Computed volume per atom, density and formation energy for crystals that contain hafnium

I calculated the volume per atom, density and formation energy of 16 crystals that contain hafnium with PET-OMat-S, running UPET, and set out the values in the table below. The column of mean atomic masses stands apart from the others: its values follow from the composition alone.

```
crystal	structure	volume per atom (Å³)	density (g/cm³)	mean atomic mass (u)	formation energy (eV/atom)
Hf4CoIr7	C2/m	16.4	17.8	176.5	-0.654
HfTaN2	Pmmn	11.2	14.4	96.9	-1.449
Hf2TaC3	Immm	12.0	13.2	95.7	-0.926
LuHf	WC type	25.2	11.6	176.7	0.090
Hf2InC	P6_3/mmc	17.8	11.3	121.0	-0.745
Hf3Ti2N5	Immm	10.9	10.7	70.1	-1.785
HfCrCN	R3m	10.6	10.0	64.1	-0.769
ZrHf2TiVN5	Imm2	10.9	9.4	61.7	-1.617
ZrHfMo4N6	C2/m	10.9	9.3	61.5	-0.750
Hf2TiNb2C5	I4mm	11.6	9.3	65.1	-0.791
HfTiCuSb3	Pmm2	20.9	8.7	109.2	-0.305
ZrHfAl2Pd2	P-62m	17.8	8.4	89.4	-0.758
ZrHf2NiSi4	Pm	16.3	7.9	77.4	-0.581
Hf3TiSi8	C222	15.8	7.1	67.3	-0.475
HfTiSe4	P-4m2	23.0	6.5	90.4	-0.877
HfNbAl3C4	P-6m2	11.6	6.4	44.5	-0.412
```

On the whole, crystals with a larger volume per atom also have a higher mean atomic mass, although the rule is not without exceptions. I note an exception in ZrHf2NiSi4 and HfTaN2. Although ZrHf2NiSi4 has a larger volume per atom (16.3 Å³) than HfTaN2 (11.2 Å³), its mean atomic mass of 77.4 u is lower than the 96.9 u found for HfTaN2.